**Table of minimum direct gap, ionisation energy and electron affinity for films that contain tin**

For 10 films that contain tin, the table shows the minimum direct gap, ionisation energy and electron affinity. These were obtained from PBEsol calculations in Quantum ESPRESSO 7.5.

```
crystal	crystal structure	film	minimum direct gap (eV)	ionisation energy (eV)	electron affinity (eV)
GeSn(10-10)	wurtzite	7.5 Å, H-capped	0.798	4.5	3.7
GeSnSb2Te3Se2(010)	Cm	5.9 Å	0.793	4.5	3.7
Ti2SnBrN3(110)	P4/mmm	4.3 Å	0.428	5.3	4.9
SnPb4Se5(110)	I4/mmm	6.1 Å	0.876	4.2	3.3
SiGeSn(010)	Cm	6.2 Å, H-capped	1.417	4.7	3.3
SiSn(0001)	P6_3/mmc	13.8 Å, H-capped	0.430	4.5	4.1
SnS(110)	Pnma	9.4 Å	0.673	5.0	4.4
Rb2SnBr6(111)	Fm-3m	12.3 Å	1.383	6.3	4.9
SnO2(101)	rutile	8.0 Å	0.799	7.3	6.5
Sn2Pb3Se4S(11-20)	R3m	8.5 Å	0.940	4.5	3.7
```

The electron affinity averages 3.6 eV over the 3 crystals that contain selenium. Over the rest it averages 4.5 eV. Most crystals with a larger electron affinity also have a higher ionisation energy. The rule is not strict. Compare GeSn(10-10) with SiGeSn(010). The electron affinity is larger for GeSn(10-10) (3.7 eV) than for SiGeSn(010) (3.3 eV). Still, the ionisation energy of GeSn(10-10) is lower, at 4.5 eV against 4.7 eV.